## Sheets that contain hafnium and their electron affinity and band gap

We calculated the electron affinity and band gap of 17 sheets that contain hafnium with rev-vdW-DF2 in CP2K. The results are collected in the table below. The crystal structures were relaxed beforehand with a different method, PBE+D3(BJ).

```
crystal	form	electron affinity (eV)	band gap (eV)
ZrHfN2Cl2	single layer	4.784	2.130
Hf3Se5S	2 layers	5.161	0.601
HfSe2	2 layers	5.163	0.524
Hf3Se2S4	single layer	5.233	0.868
HfPtS4	single layer	5.238	0.870
ZrHf2Se6	2 layers	5.327	0.371
ZrHfSe4	2 layers	5.341	0.329
ZrHf2Se2S4	2 layers	5.361	0.748
ZrHf2Se4S2	2 layers	5.369	0.477
HfS2	5 layers	5.400	1.050
ZrHf3S8	single layer	5.401	1.190
ZrHfS4	2 layers	5.515	1.055
ZrHfSn2S8	2 layers	5.603	1.220
Zr2HfS6	2 layers	5.622	1.032
Hf2TiS6	single layer	5.760	0.585
ZrHf2Ti2S10	single layer	5.779	0.616
Hf3TiS8	2 layers	5.787	0.594
```

Of all crystals in the table, ZrHfN2Cl2 has the largest band gap and ZrHfSe4 the smallest. There is no clear trend linking the electron affinity to the band gap in this set of crystals. For the 7 crystals that contain selenium, the mean band gap is 0.560 eV, compared with 1.034 eV for the others.